Table of maximum shift of a host atom and maximum gap near the Fermi level for point defects in crystals that contain molybdenum

The table lists maximum shift of a host atom and maximum gap near the Fermi level for 6 point defects in crystals that contain molybdenum, calculated at the rev-vdW-DF2 level with Quantum ESPRESSO 7.5.

```
crystal  crystal structure                                                                       defect  max. shift of a host atom (Å)  max. gap near the Fermi level (eV)
MoSeS               P6_3mc                                                 Se vacancy, cell of 23 atoms                           0.05                                0.20
Mo2SeS3              P-6m2                                    S vacancy (site 2 of 3), cell of 35 atoms                           0.08                                0.20
MoTe2             P6_3/mmc  Mo-on-Te antisite, −2% biaxial strain in the (0001) plane, cell of 24 atoms                           0.16                                0.25
MoSe2             P6_3/mmc                                                 Se vacancy, cell of 23 atoms                           0.05                                0.25
MoS2              P6_3/mmc                                             S interstitial, cell of 25 atoms                           0.99                                0.58
MoTeSe               P-6m2                                          Te-on-Se antisite, cell of 24 atoms                           0.05                                0.63
```

The maximum gap near the Fermi level and the maximum shift of a host atom show no clear relation in this table.